In this example we look at 9 crystals that contain copper. For each of them the table gives the static permittivity, electronic permittivity and bulk modulus, all calculated with PBE using VASP.

```
crystal	static relative permittivity	electronic relative permittivity	bulk modulus (GPa)
ScInCu2O4 (P2/m)	11.97	5.60	126.2
ScAlCu2O4 (P-3m1)	11.72	5.71	146.5
Sc3CuSe2S3 (P-62m)	10.73	6.10	45.0
Sc3CuTeSeS3 (P-6)	10.45	6.29	41.2
AlCuO2 (R-3m)	9.57	5.51	167.9
NaCu3SO (R3m)	7.83	5.19	35.8
NbCu3S4 (P-43m)	6.56	6.27	38.6
LiCuCl2 (P3m1)	6.22	3.43	34.0
Na3CuBr4 (P-43m)	4.80	2.81	18.2
```

Reading down the column, we find that the bulk modulus is highest for AlCuO2, at 167.9 GPa, and lowest for Na3CuBr4, at 18.2 GPa. As a rule of thumb for this table, a higher bulk modulus mostly comes with a higher static permittivity, even if not every pair of crystals follows it. An exception can be found in AlCuO2 and ScInCu2O4. With 167.9 GPa, AlCuO2 has a higher bulk modulus than ScInCu2O4 with 126.2 GPa, yet its static permittivity (9.57) is lower than the static permittivity of ScInCu2O4 (11.97). If we separate the crystals that contain oxygen from the others, we find a mean bulk modulus of 119.1 GPa for these 4 and 35.4 GPa for the remaining ones.

We should add that calculations alone do not show whether all of these crystals can be made. Several of them are so far purely theoretical.